**Comparing net spin moment per atom, work function and mean nearest-neighbour distance across sheets that contain sulfur**

Here, 6 sheets that contain sulfur are listed with their net spin moment per atom, work function and mean nearest-neighbour distance. Each value was computed with PBEsol in SIESTA 5.4.2.

```
crystal     net moment per atom (μB)  work function (eV)  mean nearest-neighbour distance (Å)
CrS2                            0.68                 5.9                               2.3274
CrCoS2Br2                       0.49                 5.4                               2.3197
VSeS                            0.31                 5.8                               2.3959
VS2                             0.29                 5.9                               2.3504
NbVS4                           0.24                 6.0                               2.3813
Hf2V2Se5S3                      0.18                 5.5                               2.4877
```

Knowing the work function of a crystal in this table does not help much to guess its net spin moment per atom. The largest work function in the table belongs to NbVS4 (6.0 eV). The smallest work function belongs to CrCoS2Br2 (5.4 eV).